This table gives calculated values of the band gaps for 12 crystals that contain gallium, obtained with HSEsol in VASP 6.6.1. All calculations used structures previously relaxed with PBE. The mean atomic mass is not a calculated result. It follows directly from the chemical formula.

```
crystal	structure	band gap (eV)	mean atomic mass (u)
La2GaInO6	R-3	4.61	55.84
ScAl2GaN4	Cm	4.13	28.08
ScGa3O6	P-3m1	3.69	35.01
Sc2GaInCd2O8	C2/m	3.19	44.80
YGaN2	Pmc2_1	2.23	46.66
GaN	rock salt	1.53	41.87
AlGaIn2N4	P3m1	1.35	47.80
AlGa2As3	P3m1	1.29	65.20
GaIn2N3	I-4m2	0.84	56.90
Ga2SbP	P-4m2	0.64	73.05
GaIn3Sb4	P-43m	0.00	112.65
GaSbAs2	P-4m2	0.00	85.33
```

The 3 crystals that contain oxygen have a mean band gap of 3.83 eV. For the others the mean is 1.33 eV. Crystals with a larger band gap tend to have a lower mean atomic mass. Compare La2GaInO6 (band gap 4.61 eV, mean atomic mass 55.84 u) with GaN (band gap 1.53 eV, mean atomic mass 41.87 u). The band gap is larger for La2GaInO6, but the mean atomic mass is higher, contrary to the tendency.